Maximum atomic spin moment and formation energy of crystals of space group P4/mmm

Using VASP 6.6.1, the maximum atomic spin moment and formation energy were calculated at the PBEsol level for 15 crystals of space group P4/mmm, and the values are summarised in the following table. The mean atomic mass is not a calculated quantity but follows directly from the chemical formula.

\begin{tabular}{lrrr}
\hline
crystal & max. spin moment of an atom (μB) & mean atomic mass (u) & formation energy (eV/atom) \\
\hline
Nd2FeIrO6 & 3.1 & 63.25 & -2.027 \\
Co2Cu2N & 1.7 & 51.79 & 0.327 \\
Eu2TeS & 6.6 & 115.90 & -1.864 \\
MnGa2Fe & 2.3 & 62.56 & -0.125 \\
Fe4CoPd5 & 2.9 & 81.44 & -0.007 \\
VAg3 & 1.6 & 93.64 & 0.215 \\
Ti2MnFe & 0.6 & 51.63 & -0.393 \\
Sr2FeNiO6 & 2.6 & 38.58 & -1.879 \\
Mn3FeNi4 & 3.4 & 56.93 & 0.054 \\
MnGe3TeSe3 & 4.3 & 79.67 & -0.157 \\
MnNi3 & 2.8 & 57.75 & 0.040 \\
Sr2MnSnO6 & 2.7 & 44.49 & -2.305 \\
Co2Ni9Pt & 1.7 & 70.10 & -0.012 \\
CoHgPb2O4 & 1.2 & 92.24 & -0.823 \\
Fe5Cu4Pt & 2.6 & 72.85 & 0.115 \\
\hline
\end{tabular}

The maximum atomic spin moment gives no useful indication of the formation energy for the crystals listed here. Eu2TeS shows the largest maximum atomic spin moment (6.6 μB) and Ti2MnFe the smallest (0.6 μB).